We look at 11 point defects in crystals that contain cadmium. The table gives their gap between filled and empty levels and maximum atomic spin moment. The values were calculated in VASP 6.6.1 with HSE06. Structure relaxation was done earlier, with PBE.

| crystal | crystal structure | defect | gap between filled and empty levels (eV) | max. spin moment of an atom (μB) |
|---|---|---|---|---|
| CdI2 | – | Ga-doped, sheet, cell of 36 atoms | 0.8 | 0.3 |
| CdTe | zinc blende | Cd vacancy, cell of 31 atoms | 0.0 | 0.2 |
| CdS | wurtzite | 5.56% As, −0.8% biaxial strain in the (0001) plane | 0.6 | 0.3 |
| MgZn2CdO4 | Pm | 25% Cu | 2.2 | 0.8 |
| CdF2 | fluorite | F interstitial, cell of 25 atoms | 1.0 | 0.6 |
| Cd3Te2Se | Imm2 | As-doped, cell of 30 atoms | 0.1 | 0.2 |
| Ga2CdO4 | spinel | Cd vacancy, cell of 27 atoms | 1.3 | 0.4 |
| CsCdF3 | R-3m | Ca-doped, +3% biaxial strain in the (111) plane, cell of 40 atoms | 0.0 | 0.1 |
| CdSnCl6 | – | Cl-on-Sn antisite, sheet, cell of 32 atoms | 0.8 | 0.4 |
| Lu2CdS4 | spinel | Lu vacancy, cell of 27 atoms | 0.1 | 0.2 |
| Zn2CdS3 | P3m1 | 3.7% As | 0.6 | 0.3 |

Crystals with a larger gap between filled and empty levels mostly have a larger maximum atomic spin moment as well. The trend fails for the Cd vacancy in Ga2CdO4 and the F interstitial in CdF2. Their gap between filled and empty levels values are 1.3 eV and 1.0 eV. Their maximum atomic spin moment values are 0.4 μB and 0.6 μB. The maximum atomic spin moment of the Cd vacancy in Ga2CdO4 is smaller, although its gap between filled and empty levels is larger.